Values of defect formation energy, outward shift of the neighbours and maximum shift of a host atom for 11 point defects in crystals that contain tin are given below. They were calculated with UPET 0.3.1 at the PET-MAD-S 1.6+D3(BJ) level.

| crystal | crystal structure | defect | defect formation energy (eV) | mean outward shift of neighbours (Å) | max. shift of a host atom (Å) |
|---|---|---|---|---|---|
| SnC | P6_3mc | Sn-on-C antisite (site 1 of 3), cell of 48 atoms | 4.40 | 0.364 | 0.562 |
| SnSeS | C2 | Sn vacancy (next to 2 S and 4 Se), cell of 23 atoms | 3.24 | -0.068 | 1.323 |
| HfSnSe2S2 | P2/m | S-on-Sn antisite, cell of 24 atoms | 2.85 | -0.019 | 0.183 |
| PtSnS4 | P2/m | S-on-Pt antisite, −2.25% biaxial strain in the (001) plane, cell of 24 atoms | 2.60 | 0.200 | 0.615 |
| TiSn2Se6 | P-3m1 | Sn-on-Ti antisite, cell of 36 atoms | 2.49 | 0.099 | 0.100 |
| SnO2 | P4_2/mnm | O vacancy, cell of 23 atoms | 2.42 | -0.114 | 0.119 |
| Sn2SeS3 | P3m1 | Se-on-Sn antisite (next to 3 S and 3 Se), cell of 24 atoms | 2.14 | -0.004 | 0.051 |
| PtSnSe2S2 | P2/m | Se vacancy, cell of 23 atoms | 2.12 | 0.094 | 0.289 |
| SiGe2Sn | I-42d | Si vacancy, −3% biaxial strain in the (001) plane, cell of 31 atoms | 1.98 | -0.320 | 0.339 |
| Hf2SnSe3S3 | P3m1 | Se-on-S antisite (site 1 of 3), cell of 63 atoms | 0.53 | 0.036 | 0.038 |
| Sn3SeS5 | P3m1 | Se-on-S antisite (site 5 of 5), cell of 36 atoms | 0.27 | 0.023 | 0.049 |

Where the defect formation energy is higher, the maximum shift of a host atom is mostly larger too. Compare the Sn-on-Ti antisite in TiSn2Se6 with the Si vacancy in SiGe2Sn. The defect formation energy is 2.49 eV for the Sn-on-Ti antisite in TiSn2Se6 and 1.98 eV for the Si vacancy in SiGe2Sn. The maximum shift of a host atom is 0.100 Å for the Sn-on-Ti antisite in TiSn2Se6 and 0.339 Å for the Si vacancy in SiGe2Sn, so the Sn-on-Ti antisite in TiSn2Se6 has the smaller maximum shift of a host atom despite its higher defect formation energy. The Sn-on-C antisite in SnC has the highest defect formation energy in the table, at 4.40 eV. The Se-on-S antisite in Sn3SeS5 has the lowest, at 0.27 eV. The defects are neutral. Their energies are for atoms exchanged with the pure elements.